## Table of shear modulus and Poisson's ratio for crystals of three elements

Listed below are 7 crystals of three elements with their shear modulus and Poisson's ratio, as calculated with PET-OMat-S in UPET.

| crystal | structure | shear modulus (GPa) | Poisson's ratio |
|---|---|---|---|
| Mg2SnS3 | P-3m1 | 39.50 | 0.245 |
| Ni2CuIr | Pmmm | 87.94 | 0.310 |
| IrMoO5 | Amm2 | 80.05 | 0.307 |
| ZnIn2S4 | Ama2 | 18.67 | 0.257 |
| Mn2Co3Pt3 | Pmm2 | 80.66 | 0.148 |
| FeNiSi4 | P4/mmm | 42.70 | 0.365 |
| Al4Sb3As | P-43m | 30.12 | 0.255 |

No clear relation between the Poisson's ratio and the shear modulus appeared in this table. The highest shear modulus was calculated for Ni2CuIr, at 87.94 GPa, and the lowest shear modulus for ZnIn2S4, at 18.67 GPa.